The mean nearest-neighbour distance and surface energy of films that contain fluorine

Calculations with CHGNet 0.3.0 in the chgnet package give the mean nearest-neighbour distance and surface energy of 9 films that contain fluorine, collected in the table.

| crystal | crystal structure | film | mean nearest-neighbour distance (Å) | surface energy (J/m²) |
|---|---|---|---|---|
| NaMoF6(001) | Fm-3m | 12.5 Å | 1.9576 | 0.1 |
| PbF2(001) | Pnma | 3.9 Å | 2.3468 | 0.1 |
| Cs2GaAgF6(110) | Fm-3m | 6.4 Å | 2.1429 | 0.2 |
| BaCaF4(11-20) | R-3m | 8.4 Å | 2.3729 | 0.3 |
| CoNiF4(010) | Cmmm | 6.7 Å | 1.9920 | 0.4 |
| MgCoF4(010) | Cmmm | 13.2 Å | 1.9984 | 0.4 |
| MnF2(001) | rutile | 9.9 Å | 2.0632 | 0.5 |
| CrF2(001) | P2_1/c | 11.8 Å | 2.0216 | 0.5 |
| VF2(001) | rutile | 6.6 Å | 2.0488 | 0.8 |

The mean nearest-neighbour distance spans from 1.9576 Å for NaMoF6(001) to 2.3729 Å for BaCaF4(11-20). Knowing the mean nearest-neighbour distance of a crystal in this table says little about its surface energy. Although MnF2(001) and VF2(001) share almost the same mean nearest-neighbour distance (2.0632 Å, 2.0488 Å), their surface energies differ clearly, at 0.5 J/m² and 0.8 J/m².